The table below gives the Poisson's ratio, transverse speed of sound, mean nearest-neighbour distance and elastic constant C44 of 9 crystals that contain lead. All values come from PET-MAD-S 1.6 calculations carried out in UPET.

\begin{tabular}{lrrrr}
\hline
crystal & Poisson's ratio & transverse speed of sound (km/s) & mean nearest-neighbour distance (Å) & C44 (GPa) \\
\hline
K2PbBr6 (P4/mnc) & 0.299 & 1.23 & 2.88 & 5.8 \\
LiPb (CsCl type) & 0.368 & 1.13 & 3.07 & 11.3 \\
LiPb (P4/mmm) & 0.368 & 1.14 & 3.07 & 11.3 \\
CaAl4PbSe8 (P422) & 0.268 & 2.13 & 2.51 & 21.7 \\
Cu2HgPbS4 (I-42m) & 0.356 & 1.83 & 2.37 & 28.7 \\
Cd2SnPb2S5 (R3m) & 0.334 & 1.92 & 2.83 & 29.3 \\
Si6SnPb (R3m) & 0.270 & 2.96 & 2.45 & 33.1 \\
Nb2PbO6 (P-31m) & 0.319 & 2.59 & 2.05 & 36.3 \\
SnPb2TeS2 (P3m1) & 0.292 & 1.84 & 3.01 & 38.3 \\
\hline
\end{tabular}

For Cu2HgPbS4 the transverse speed of sound is 1.83 km/s, for SnPb2TeS2 it is 1.84 km/s, almost the same. The mean nearest-neighbour distance, in contrast, differs clearly: 2.37 Å and 3.01 Å. Crystals with a higher transverse speed of sound mostly have a smaller mean nearest-neighbour distance. One exception concerns CaAl4PbSe8 and Cu2HgPbS4: CaAl4PbSe8 has the higher transverse speed of sound, 2.13 km/s compared with 1.83 km/s, but its mean nearest-neighbour distance, 2.51 Å, is larger than the 2.37 Å of Cu2HgPbS4.